**Calculated band gaps of crystals of space group I-4**

The following table presents the band gaps of 13 crystals of space group I-4, as calculated with PBEsol using GPAW with local orbitals. Do not count the mean atomic mass among the results. You can work it out from the formula.

```
crystal      band gap (eV)  mean atomic mass (u)
Hf2SiGeO8            4.412                    49
LiZnPS4              2.657                    33
HfSiGeSnO8           2.615                    44
LiGa2CuS4            1.603                    42
SiGeSn2O8            1.437                    39
Al4Sb2AsP            1.115                    57
Al4SbAs2P            0.993                    51
In2CdSe4             0.894                    94
CaCu2GeTe4           0.000                    94
Cu2HgSnS4            0.000                    72
AlGaInBiSb4          0.000                   113
Cu2HgSnSe4           0.000                    95
Cu2HgSnTe4           0.000                   120
```

In this table, 3 crystals contain silicon. Their mean band gap is 2.821 eV. The remaining crystals average 0.726 eV. Now compare mean atomic mass and band gap. Crystals with a higher mean atomic mass mostly have a smaller band gap. This is a tendency, not a strict rule. Here is a case that breaks the rule. Hf2SiGeO8 has a mean atomic mass of 49 u, SiGeSn2O8 one of 39 u. So the mean atomic mass is higher for Hf2SiGeO8. Its band gap is 4.412 eV, though, and that is larger than 1.437 eV for SiGeSn2O8. Keep in mind that PBEsol tends to give band gaps smaller than measured values. A word of caution. These calculations do not show whether a crystal can be made. Some of the crystals here exist only on paper.